Table of net spin moments per atom, crystals that contain sulfur

The table holds calculated net spin moments per atom of 18 crystals that contain sulfur. Method: LDA. Program: VASP 6.6.1. These calculations start from structures relaxed with another method, PBEsol. Unlike the other values, the mean atomic mass is fixed by the formula.

| crystal | structure | mean atomic mass (u) | net moment per atom (μB) |
|---|---|---|---|
| CaMnSeS | R3m | 51.51 | 1.243 |
| Cr2FeS4 | spinel | 41.15 | 0.294 |
| CoCu2SnS4 | Fmm2 | 54.12 | 0.000 |
| Rb4CrS4 | P-43m | 58.01 | 0.222 |
| RbFeS2 | C2/c | 51.36 | 0.224 |
| MnCu2SnS4 | I-42m | 53.62 | 0.588 |
| VS2 | Pnnm | 38.35 | 0.227 |
| Cr2CdS4 | spinel | 49.23 | 0.857 |
| Ba2HfVS6 | P-3m1 | 69.65 | 0.004 |
| MnS | Cmc2_1 | 43.50 | 0.000 |
| Cr4InAuS8 | F-43m | 55.45 | 0.848 |
| Rb4MoS4 | P-43m | 62.90 | 0.228 |
| CaFe2S2O | Pmmn | 38.65 | 0.958 |
| Mn2NiS4 | C2/m | 42.40 | 0.203 |
| CaTi2S4 | Imma | 37.72 | 0.000 |
| BaFe2S2O | Pmmn | 54.86 | 1.140 |
| BaTi2Sb2S | P4/mmm | 84.77 | 0.000 |
| Co3Ge2S2 | R-3m | 55.17 | 0.000 |

In this table, the net spin moment per atom does not follow the mean atomic mass in any clear way. CoCu2SnS4 and MnCu2SnS4 almost match in mean atomic mass (54.12 u, 53.62 u). In net spin moment per atom they differ clearly (0.000 μB, 0.588 μB). Of the crystals in the table, 3 contain calcium. Mean net spin moment per atom of this group: 0.734 μB. Mean net spin moment per atom of the others: 0.322 μB.